**Band gaps in crystals of space group P31m that contain arsenic**

For 9 crystals of space group P31m that contain arsenic, the band gaps given below were calculated with PBEsol using GPAW 26.7.0. The mean atomic mass is not a calculated result but follows from the chemical formula. Measured band gaps are usually larger than those obtained with PBEsol.

| crystal | band gap (eV) | mean atomic mass (u) |
|---|---|---|
| Sr3Zn6Sb3As2P | 0.0 | 80.1 |
| Zn6As3BrCl2 | 0.0 | 64.0 |
| AlGa2In3Sb3As3 | 0.0 | 91.7 |
| Ga5BAs6 | 0.4 | 67.4 |
| AlGa5As6 | 0.6 | 68.8 |
| Al3In3SbAs3P2 | 0.7 | 69.5 |
| Ga3B3As5N | 1.1 | 52.5 |
| Al6SbAs5 | 1.3 | 54.9 |
| Al5InAs6 | 1.5 | 58.3 |

Band gap and mean atomic mass tend to move in opposite directions, a larger band gap mostly going with a lower mean atomic mass. Al3In3SbAs3P2 departs from this: its band gap is larger than that of Zn6As3BrCl2 (0.7 eV against 0.0 eV), yet its mean atomic mass is higher (69.5 u against 64.0 u).